Density and formation energy across crystals of space group P3m1

For this table we took 18 crystals of space group P3m1 and ran MACE-MPA-0 calculations in MACE to get their density and formation energy. Unlike the other columns, the mean atomic mass needed no calculation, since the formula fixed it.

| crystal | density (g/cm³) | mean atomic mass (u) | formation energy (eV/atom) |
|---|---|---|---|
| ZrCdSb2 | 6.03 | 111.8 | -0.09 |
| Co8Ni3Ir3 | 12.10 | 87.4 | 0.07 |
| LuBiO3 | 10.14 | 86.4 | -2.51 |
| CuRh | 10.39 | 83.2 | 0.05 |
| Co5Pd3SiGe3 | 9.06 | 71.7 | -0.24 |
| MnFeNi9Pt | 9.92 | 69.5 | -0.09 |
| Co11Pd3 | 9.54 | 69.1 | 0.07 |
| CaZn2HgS4 | 4.24 | 62.5 | -0.85 |
| Ru2Mo2CN3 | 9.27 | 56.0 | 0.12 |
| AlGa2As2N | 4.87 | 55.0 | -0.31 |
| Co2NiMo2Si4 | 6.39 | 53.4 | -0.18 |
| Zn4S3O | 4.26 | 46.7 | -0.91 |
| Ga5InN6 | 6.15 | 45.6 | -0.40 |
| Mg3ZnSe2S2 | 3.07 | 45.0 | -1.16 |
| Sr3ZrTiRuO9 | 5.43 | 43.1 | -2.86 |
| SiSn3O8 | 2.72 | 42.7 | -1.71 |
| Al5InAsN5 | 4.19 | 32.9 | -0.92 |
| NbSi2C3 | 4.30 | 30.9 | -0.04 |

Looking down the density column, Co8Ni3Ir3 came out on top with 12.10 g/cm³, while SiSn3O8 was at the other end with 2.72 g/cm³. There was a rough trend: a higher density tended to come with a higher mean atomic mass. An exception we marked was MnFeNi9Pt. Its density of 9.92 g/cm³ was higher than the 6.03 g/cm³ of ZrCdSb2, but its mean atomic mass of 69.5 u came out lower than the 111.8 u of ZrCdSb2. The atoms of ZrCdSb2 were heavier than those of MnFeNi9Pt, yet ZrCdSb2 came out less dense. That was because each atom occupied more volume, 30.78 Å³ compared with 11.64 Å³. Likewise, when we put Ga5InN6 next to CaZn2HgS4, Ga5InN6 had the higher density at 6.15 g/cm³ compared with 4.24 g/cm³, but for mean atomic mass it was the other way round from what the trend suggested, with 45.6 u for Ga5InN6 being lower than 62.5 u for CaZn2HgS4. We found that CaZn2HgS4 was less dense than Ga5InN6 even though its atoms were heavier. The reason was that they took up more room: 24.49 Å³ per atom against 12.33 Å³. We grouped together the 3 crystals that contain sulfur. Their density averaged 3.86 g/cm³, while the other crystals averaged 7.37 g/cm³. ZrCdSb2 had a density of 6.03 g/cm³ and Ga5InN6 one of 6.15 g/cm³, nearly equal, yet the mean atomic mass of ZrCdSb2 was 111.8 u and that of Ga5InN6 was 45.6 u.